Crystals that contain cadmium: volume per atom and Poisson's ratio

Ran 11 crystals that contain cadmium in MACE 0.3.16 with MACE-MPA-0. The table lists the resulting volume per atom and Poisson's ratio.

```
crystal             volume per atom (Å³)  Poisson's ratio
Mg2ZnCdO4 (P4/mmm)                 11.03           0.2963
La2CdSiO6 (R-3)                    12.65           0.3719
Mg2Zn5CdO8 (P1)                    12.84           0.3604
Zn4CdO5 (Imm2)                     13.21           0.3646
Mg3CdO4 (P-43m)                    13.30           0.3291
MgMn2CdO4 (Pm)                     14.32           0.3782
Ba2CdHgO4 (Pmn2_1)                 18.32           0.2736
Zn2Cd2SeS3 (P3m1)                  24.03           0.3380
Cd2AsI (R-3m)                      28.00           0.4241
Zn3CdTe2Se2 (Pm)                   28.13           0.3102
MnCd4Te5 (Imm2)                    36.02           0.3404
```

- Sorting by Poisson's ratio says little about volume per atom here.
- Poisson's ratio runs from 0.2736 for Ba2CdHgO4 up to 0.4241 for Cd2AsI.
- Zn2Cd2SeS3 and MnCd4Te5 barely differ in Poisson's ratio (0.3380, 0.3404). In volume per atom they are well apart (24.03 Å³, 36.02 Å³).